**Survey of crystals of space group R3m with respect to volume per atom, density and density of states near the Fermi level**

For 16 crystals of space group R3m, the volume per atom, density and density of states near the Fermi level were calculated with PBE using Quantum ESPRESSO 7.5. The results are collected in the following table. The mean atomic mass listed in the table is not a result of the calculations but follows directly from the chemical formula.

| crystal | volume per atom (Å³) | mean atomic mass (u) | density (g/cm³) | DOS within 0.2 eV of the Fermi level (states/eV per atom) |
|---|---|---|---|---|
| VNiF | 11.667 | 43 | 6.1 | 0.977 |
| MgRuP2 | 20.822 | 47 | 3.7 | 0.874 |
| CaNiPI | 27.381 | 64 | 3.9 | 0.820 |
| Al3CoN | 13.062 | 31 | 3.9 | 0.678 |
| TaNbSiC | 14.202 | 78 | 9.2 | 0.671 |
| InAuSb2 | 33.030 | 139 | 7.0 | 0.663 |
| TiCrCN | 9.328 | 31 | 5.6 | 0.645 |
| Hf2TiMoN4 | 10.801 | 70 | 10.7 | 0.469 |
| NbSiC2 | 12.397 | 36 | 4.9 | 0.468 |
| Ti4MoCN4 | 9.776 | 36 | 6.0 | 0.429 |
| CuBiSe2 | 27.642 | 108 | 6.5 | 0.356 |
| AlSbAsP | 26.968 | 64 | 3.9 | 0.346 |
| HfTiCN | 11.072 | 63 | 9.5 | 0.310 |
| AlCu3Ag | 13.863 | 65 | 7.8 | 0.306 |
| Hg2PBr | 31.718 | 128 | 6.7 | 0.126 |
| B4AsPN2 | 9.386 | 22 | 3.9 | 0.059 |

There is a general tendency for the mean atomic mass to be higher in crystals with a larger volume per atom. One departure from the trend concerns MgRuP2 and Hf2TiMoN4. With a volume per atom of 20.822 Å³, MgRuP2 lies above Hf2TiMoN4 at 10.801 Å³, but its mean atomic mass, 47 u, is lower than that of Hf2TiMoN4, 70 u. The tendency likewise fails for CaNiPI relative to TaNbSiC. With values of 27.381 Å³ and 14.202 Å³, the volume per atom of CaNiPI is larger, whereas its mean atomic mass (64 u) is lower than that of TaNbSiC (78 u). PBE usually gives volumes slightly larger than measured, and therefore densities that are slightly too low.